### How crystals of space group P-31m that contain carbon compare in Debye temperature, Poisson's ratio and lattice parameter a

The table below lists the Debye temperature, Poisson's ratio and lattice parameter a of 8 crystals of space group P-31m that contain carbon, all calculated with PBEsol in the unnamed code.

| crystal | elastic Debye temperature (K) | Poisson's ratio | a (Å) |
|---|---|---|---|
| Mn2FeAs6C6 | 147.5 | 0.4007 | 7.112 |
| Mn2FeP6C6 | 417.5 | 0.3684 | 6.321 |
| Mn2FeC6N6 | 489.6 | 0.3083 | 5.901 |
| Nb6CN2 | 551.2 | 0.2960 | 5.303 |
| Ta6CN2 | 427.7 | 0.2897 | 5.297 |
| V6CN2 | 729.1 | 0.2847 | 4.887 |
| W2C | 471.2 | 0.2810 | 5.201 |
| Ta2C | 439.0 | 0.2735 | 5.373 |

Where the Poisson's ratio is higher, the lattice parameter a tends to be larger too. The trend does not hold for Ta6CN2 and Ta2C. The Poisson's ratio of Ta6CN2 (0.2897) exceeds that of Ta2C (0.2735), while the lattice parameter a of Ta6CN2 (5.297 Å) is smaller than the 5.373 Å of Ta2C. The 3 crystals that contain manganese have a mean Poisson's ratio of 0.3591, while the others average 0.2850. The Poisson's ratio ranges from 0.2735 for Ta2C up to 0.4007 for Mn2FeAs6C6. Down the group, the Poisson's ratio changes direction along the way: V6CN2 0.2847, Nb6CN2 0.2960, Ta6CN2 0.2897.

Some of these crystals exist only on paper, and calculations of this kind do not reveal which of them can be made.